All 15 crystals of space group P4/nmm in the table were calculated in VASP 6.6.1 with PBE, and the elastic constant C33 and shear modulus given are the resulting values.

```json
[
  {"crystal": "WMoSi4", "C33 (GPa)": 506.0, "shear modulus (GPa)": 182.58},
  {"crystal": "TaRuN", "C33 (GPa)": 414.1, "shear modulus (GPa)": 151.52},
  {"crystal": "MnWAs", "C33 (GPa)": 408.8, "shear modulus (GPa)": 35.01},
  {"crystal": "ScInN2", "C33 (GPa)": 281.3, "shear modulus (GPa)": 112.30},
  {"crystal": "SrTiN2", "C33 (GPa)": 179.3, "shear modulus (GPa)": 51.13},
  {"crystal": "WO3", "C33 (GPa)": 164.8, "shear modulus (GPa)": 90.86},
  {"crystal": "SrCoAgAs2", "C33 (GPa)": 130.0, "shear modulus (GPa)": 40.08},
  {"crystal": "LaHS", "C33 (GPa)": 79.5, "shear modulus (GPa)": 39.99},
  {"crystal": "LaZnSbO", "C33 (GPa)": 74.0, "shear modulus (GPa)": 18.61},
  {"crystal": "BaZnAsF", "C33 (GPa)": 67.8, "shear modulus (GPa)": 23.67},
  {"crystal": "ZrSiSe", "C33 (GPa)": 57.9, "shear modulus (GPa)": 56.63},
  {"crystal": "NaMgSb", "C33 (GPa)": 50.4, "shear modulus (GPa)": 15.64},
  {"crystal": "BaZnSbF", "C33 (GPa)": 49.4, "shear modulus (GPa)": 13.03},
  {"crystal": "CsLiBrCl", "C33 (GPa)": 30.6, "shear modulus (GPa)": 6.17},
  {"crystal": "ZrGeTe", "C33 (GPa)": 21.9, "shear modulus (GPa)": 32.25}
]
```

A higher shear modulus tends to go with a higher elastic constant C33, although not in every case. One exception is ZrSiSe against MnWAs: ZrSiSe has the higher shear modulus (56.63 GPa against 35.01 GPa), yet its elastic constant C33 is lower, at 57.9 GPa compared with 408.8 GPa. The same happens with ZrGeTe and NaMgSb: ZrGeTe has the higher shear modulus (32.25 GPa vs 15.64 GPa), while its elastic constant C33 (21.9 GPa) is lower than that of NaMgSb (50.4 GPa). Taking only the 3 crystals that contain tungsten, the mean elastic constant C33 is 359.9 GPa. For the others it is 119.7 GPa.